# Calculated volume per atom, maximum zone-centre phonon frequency without LO shift and Poisson's ratio of crystals of space group C2/m

We calculated the volume per atom, maximum zone-centre phonon frequency without LO shift and Poisson's ratio of 20 crystals of space group C2/m with PET-MAD-S 1.6+D3(BJ) in UPET. The table collects the results.

```
crystal       volume per atom (Å³)  max. phonon at Γ, no LO shift (cm⁻¹)  Poisson's ratio
Al4RuOs                      13.61                                 465.0             0.20
MoTeSe                       23.15                                 318.7             0.20
Sc2Al2GaN5                    9.60                                 759.9             0.20
Sc4GaN5                      10.81                                 641.6             0.21
Y2Sc2InN5                    12.83                                 601.5             0.21
Nb2Sn3S10                    22.12                                 361.7             0.22
Li2ScBiS4                    19.22                                 325.2             0.23
HfPtS4                       20.62                                 344.1             0.24
TiSn2S6                      21.79                                 367.0             0.24
PtSnS4                       20.83                                 340.4             0.25
Bi2Sb2Te5Se                  32.96                                 168.0             0.26
InSe                         26.88                                 226.9             0.26
Bi2Sb2Te3Se3                 30.81                                 182.7             0.27
Sn3Se2S4                     24.05                                 330.6             0.27
W2TeSe3                      21.93                                 296.2             0.27
Bi6Te3Se4S2                  30.11                                 223.5             0.28
GeSeS                        21.23                                 358.2             0.29
Li2LaBiS4                    21.73                                 276.0             0.29
CdHgCl4                      25.24                                 230.6             0.35
NaIn2AgS4                    20.28                                 296.8             0.35
```

As a tendency, a smaller volume per atom is found together with a higher maximum zone-centre phonon frequency without LO shift. One exception is Nb2Sn3S10, whose maximum zone-centre phonon frequency without LO shift (361.7 cm⁻¹) is higher than that of NaIn2AgS4 (296.8 cm⁻¹) while its volume per atom (22.12 Å³) is larger than that of NaIn2AgS4 (20.28 Å³). The maximum zone-centre phonon frequency without LO shift ranges from 168.0 cm⁻¹ for Bi2Sb2Te5Se to 759.9 cm⁻¹ for Sc2Al2GaN5.